Computed band gap and density for crystals of space group F-43m

The table below lists band gap and density for 7 crystals of space group F-43m, calculated with vdW-DF3-opt1 in Quantum ESPRESSO 7.5.

```
crystal   band gap (eV)  density (g/cm³)
Cu8Se3O            1.24            5.234
Cu8SeO3            0.79            5.856
TiAl2Ru            0.44            5.922
ZrAl2Ru            0.26            6.482
ZrTaV4             0.00            8.627
HfMnIrGe           0.00           14.233
HfAl2Ru            0.00            8.869
```

Density ranges from 5.234 g/cm³ for Cu8Se3O to 14.233 g/cm³ for HfMnIrGe. As band gap goes up, density mostly goes down: entries with a larger band gap usually show a lower density.